Notes on density, mean nearest-neighbour distance and formation energy of crystals that contain indium

This table holds the density, mean nearest-neighbour distance and formation energy of 9 crystals that contain indium, calculated with SevenNet-l3i5 in SevenNet 0.13.0. The mean atomic mass column comes straight from the formula, not from the calculations.

```
crystal      structure  mean atomic mass (u)  density (g/cm³)  mean nearest-neighbour distance (Å)  formation energy (eV/atom)
NbInO4            Cmmm                    45              5.8                                 2.03                     -2.1089
TaIn6Mo         P4/mmm                   121              9.7                                 2.94                      0.3063
HfIn3N4          Pm-3m                    72              9.5                                 2.33                     -0.1386
Sc4In3N7          C2/m                    44              6.0                                 2.26                     -0.9802
In2Pt10CS         Pmmm                   159             16.7                                 2.50                      0.0118
Al3Ga2InAs6         Cm                    65              4.4                                 2.50                     -0.4055
Sc3AlIn2N6        Pmm2                    40              5.7                                 2.22                     -0.9878
KInS2             R-3m                    55              3.7                                 2.81                     -0.9162
In2SbAs           P4mm                   107              6.5                                 2.87                      0.0035
```

The mean nearest-neighbour distance ranges from 2.03 Å for NbInO4 to 2.94 Å for TaIn6Mo. Sorting by formation energy roughly sorts by mean nearest-neighbour distance too, since higher formation energies tend to come with larger mean nearest-neighbour distances. I note HfIn3N4 against KInS2 as an exception: the formation energy is -0.1386 eV/atom vs. -0.9162 eV/atom, so the formation energy of HfIn3N4 is higher, while its mean nearest-neighbour distance, 2.33 Å, is smaller than the 2.81 Å I get for KInS2. Whether every crystal here can actually be made is not something these calculations show. Some are only known on paper.